# Crystals of space group R-3 that contain selenium: density, band gap and volume per atom

Calculations with PBE+D3(BJ) in the unnamed code gave the density, band gap and volume per atom of 6 crystals of space group R-3 that contain selenium, which are listed here. The mean atomic mass is not a calculated result but follows from the formula.

| crystal | density (g/cm³) | band gap (eV) | mean atomic mass (u) | volume per atom (Å³) |
|---|---|---|---|---|
| Pt2SnSe6 | 8.4 | 0.0 | 109 | 21.6 |
| CaSe3N | 4.4 | 0.0 | 58 | 22.0 |
| PtSn2Se6 | 7.0 | 0.2 | 101 | 23.7 |
| ZrHf2Se6 | 7.0 | 0.2 | 102 | 24.3 |
| AgBiP2Se6 | 5.7 | 1.2 | 85 | 24.7 |
| MgSbSe3 | 4.9 | 0.9 | 77 | 25.8 |

The volume per atom ranges from 21.6 Å³ for Pt2SnSe6 to 25.8 Å³ for MgSbSe3. The volume per atom is mostly larger where the band gap is larger, though not in every case. The tendency does not hold for AgBiP2Se6 and MgSbSe3. The band gap of AgBiP2Se6 is larger, 1.2 eV against 0.9 eV, but its volume per atom, 24.7 Å³, is smaller than that of MgSbSe3, 25.8 Å³.